### Table of density, Debye temperature and shear modulus for crystals that contain boron

For 18 crystals that contain boron, the density, Debye temperature and shear modulus were calculated with PBEsol. The calculations were run in Quantum ESPRESSO, and the results are collected in the table.

```
crystal    structure  density (g/cm³)  elastic Debye temperature (K)  shear modulus (GPa)
YHf2B6          R-3m            9.086                         745.46                  225
Zr2TaB6         R-3m            8.168                         821.53                  233
RuB2            Fddd            7.759                         806.34                  196
B2BiAs         P-4m2            7.604                         433.59                   87
Cd3BN3        P4/mmm            6.974                         301.11                   31
TaAl2B6         R-3m            6.357                         765.80                  145
Zr2TiB6         R-3m            5.692                        1007.55                  244
Ti2MoB6         R-3m            5.635                        1073.58                  250
In2BAsP2       I-4m2            5.020                         308.77                   33
Al2GaBSb4       Pmm2            4.984                         294.28                   34
Sc6InSnB2      Fm-3m            4.437                         478.75                   69
TiB        rock salt            4.306                         653.97                   84
Ga3BP4         P-43m            4.046                         506.80                   65
GaB2P3          Imm2            3.651                         728.05                  104
B3PN2           Imm2            3.310                        1445.62                  251
Al2BN3          P3m1            3.289                         927.37                  111
B2PN             R3m            3.177                        1230.21                  187
Al2BAsP2        Imm2            3.108                         550.44                   59
```

In general, the Debye temperature is higher where the shear modulus is higher. YHf2B6 and Al2BN3 go against this. Although the shear modulus of YHf2B6 (225 GPa) is higher than that of Al2BN3 (111 GPa), a lower Debye temperature is obtained for YHf2B6: 745.46 K against 927.37 K. Averaged over the 3 crystals that contain arsenic, the shear modulus is 60 GPa. For the remaining crystals, the average is 149 GPa.